For 14 crystals of the Cu3Au type, the lattice parameter a and density were computed with PBE in ABINIT, and the results appear in the table.

\begin{tabular}{lrr}
\hline
crystal & a (Å) & density (g/cm³) \\
\hline
AuPt3 & 4.0124 & 20.11 \\
Au3Pt & 4.1056 & 18.86 \\
AlPt3 & 3.9176 & 16.91 \\
Ta3Ni & 4.0504 & 15.03 \\
LiAu3 & 4.0610 & 14.82 \\
Pd3Ir & 3.9135 & 14.17 \\
Cu3Pt & 3.7285 & 12.36 \\
Cu3Au & 3.7813 & 11.90 \\
InAg3 & 4.2368 & 9.57 \\
LiPd3 & 3.8865 & 9.23 \\
NiCu3 & 3.5976 & 8.89 \\
Fe3Ge & 3.6527 & 8.18 \\
ZrAl3 & 4.1032 & 4.14 \\
LiAl3 & 4.0233 & 2.24 \\
\hline
\end{tabular}

At one end of the range was AuPt3, with a density of 20.11 g/cm³. At the other was LiAl3, with 2.24 g/cm³. There was no obvious pattern connecting the density to the lattice parameter a in this set. For the 4 crystals that contain platinum, the average density was 17.06 g/cm³. The remaining crystals averaged 9.82 g/cm³.